Data set: distance to the site's neighbours and change in volume per atom of point defects in crystals that contain aluminium

What follows is a table of distance to the site's neighbours and change in volume per atom for 14 point defects in crystals that contain aluminium, computed with UPET at the PET-OMat-S level.

```
crystal	crystal structure	defect	mean distance to neighbours (Å)	change in volume (%)
ScAl6GaN8	C2/m	4.17% C	2.05	0.56
Al2CuS2O2	Imma	As-doped, cell of 28 atoms	2.48	1.63
AlGa5As6	P3m1	In-doped, cell of 48 atoms	2.61	0.98
Al3InAs3P	R3m	Se-doped, cell of 48 atoms	2.59	0.24
Al3InAs2P2	Pm	Si-doped, +2.4% biaxial strain in the (001) plane, cell of 32 atoms	2.50	0.35
Al2GaInO6	P-3m1	Sn-doped, cell of 40 atoms	2.02	2.92
AlGa2N3	Imm2	Ti-doped, cell of 30 atoms	1.95	0.36
AlN	wurtzite	Ge-doped, cell of 48 atoms	2.29	3.85
AlCu	P4/mmm	Fe-doped, +1.5% biaxial strain in the (001) plane, cell of 32 atoms	2.72	-1.35
AlAs	zinc blende	6.25% Zn	2.48	0.04
NbAl10Mo	R-3	Sn-doped, cell of 48 atoms	2.90	1.47
Al2GaN3	Cm	Si-doped, cell of 24 atoms	1.80	-1.20
AlP	zinc blende	Ge-doped, cell of 54 atoms	2.38	-0.20
Al2CoRh	P4/mmm	12.5% Zn	2.58	1.52
```

Of all entries, Sn-doped NbAl10Mo has the largest distance to the site's neighbours, at 2.90 Å, while Si-doped Al2GaN3 has the smallest distance to the site's neighbours, at 1.80 Å. There is no evident connection between the change in volume per atom and the distance to the site's neighbours of the crystals listed here.